I used ABINIT with LDA to calculate the ionisation energy, minimum direct gap and electron affinity of 9 sheets that contain sulfur. The table collects the results. All calculations start from structures that I relaxed earlier with PBE+D3(BJ).

| crystal | form | ionisation energy (eV) | minimum direct gap (eV) | electron affinity (eV) |
|---|---|---|---|---|
| WS2 | 3 layers | 5.4 | 1.8 | 4.299 |
| GaS | single layer | 6.4 | 2.4 | 4.127 |
| SnS2 | single layer | 6.9 | 1.7 | 5.540 |
| GeS2 | 2 layers | 5.8 | 1.3 | 4.714 |
| WMo2S6 | single layer | 6.1 | 1.7 | 4.372 |
| MoS2 | 3 layers | 5.5 | 1.7 | 4.579 |
| WMoS4 | single layer | 6.0 | 1.8 | 4.266 |
| PtSnS4 | 3 layers | 6.1 | 1.2 | 5.173 |
| WSeS | 2 layers | 5.8 | 1.7 | 4.533 |

Of the crystals listed, SnS2 has the largest electron affinity (5.540 eV) and GaS the smallest electron affinity (4.127 eV). In most pairs of crystals, the one with the larger minimum direct gap has the smaller electron affinity. The tendency does not hold for SnS2 and GeS2. The minimum direct gap of SnS2 is larger (1.7 eV against 1.3 eV), but its electron affinity (5.540 eV) is larger than that of GeS2 (4.714 eV). Separating out the 4 crystals that contain tungsten gives a mean electron affinity of 4.367 eV for them and 4.827 eV for the rest.